**Calculated elastic constant C12, mean nearest-neighbour distance, elastic constant C44 and density of states near the Fermi level for crystals of the CsCl type**

The following elastic constant C12, mean nearest-neighbour distance, elastic constant C44 and density of states near the Fermi level of 11 crystals of the CsCl type were calculated with GPAW at the r2SCAN level.

```
crystal  C12 (GPa)  mean nearest-neighbour distance (Å)  C44 (GPa)  DOS within 0.2 eV of the Fermi level (states/eV per atom)
BaHg          18.4                                 3.62       16.4                                                       0.72
NaHg          21.1                                 3.19       15.7                                                       0.40
ZrZn          95.0                                 2.88       77.1                                                       0.23
InPd         122.4                                 2.83       54.8                                                       0.31
WMo          178.0                                 2.74      127.7                                                       0.47
LiAu          60.6                                 2.69       41.7                                                       0.22
GaPd         146.2                                 2.67       43.1                                                       0.33
AlPd         151.2                                 2.65       90.0                                                       0.30
GaRu         175.1                                 2.60      120.4                                                       0.83
CoGe         134.2                                 2.51       29.0                                                       0.25
AlNi         153.0                                 2.48      135.1                                                       0.40
```

Where the elastic constant C12 is higher, the elastic constant C44 is mostly higher too. GaPd and ZrZn go against this tendency: GaPd has the higher elastic constant C12 (146.2 GPa against 95.0 GPa), yet its elastic constant C44 is lower (43.1 GPa against 77.1 GPa). In AlPd 90.0 GPa, GaPd 43.1 GPa, InPd 54.8 GPa, one element moves down its group, and the elastic constant C44 rises at some steps and falls at others. The elastic constants C44 span 15.7 GPa (NaHg) to 135.1 GPa (AlNi).